### Table of density of states near the Fermi level and product of resistivity and mean free path: crystals of two elements

This table covers 8 crystals of two elements. Their density of states near the Fermi level and product of resistivity and mean free path come from PBE calculations run in VASP.

```
crystal  structure  DOS within 0.2 eV of the Fermi level (states/eV per atom)  resistivity × mean free path (×10⁻¹⁶ Ω m²)
IrRu2         Immm                                                        1.0                                        4.27
Re2W        I4/mmm                                                        0.9                                        4.92
Ni2Pt       I4/mmm                                                        1.6                                        4.99
FeB           Cmcm                                                        0.8                                        6.57
AlCo          R-3m                                                        0.9                                        9.87
LuAu     CsCl type                                                        0.5                                       11.68
AuSe2         Pnnm                                                        0.5                                       18.01
SrGa4       I4/mmm                                                        0.3                                       23.78
```

SrGa4 has the largest product of resistivity and mean free path, 23.78 ×10⁻¹⁶ Ω m², while IrRu2 has the smallest, 4.27 ×10⁻¹⁶ Ω m². Crystals with a larger product of resistivity and mean free path mostly have a lower density of states near the Fermi level.

Compare Ni2Pt with IrRu2: the product of resistivity and mean free path is 4.99 ×10⁻¹⁶ Ω m² against 4.27 ×10⁻¹⁶ Ω m², while the density of states near the Fermi level is 1.6 states/eV per atom against 1.0 states/eV per atom, so Ni2Pt has the higher density of states near the Fermi level despite the larger product of resistivity and mean free path. Re2W and Ni2Pt match closely in product of resistivity and mean free path (4.92 ×10⁻¹⁶ Ω m², 4.99 ×10⁻¹⁶ Ω m²) yet not in density of states near the Fermi level (0.9 states/eV per atom, 1.6 states/eV per atom).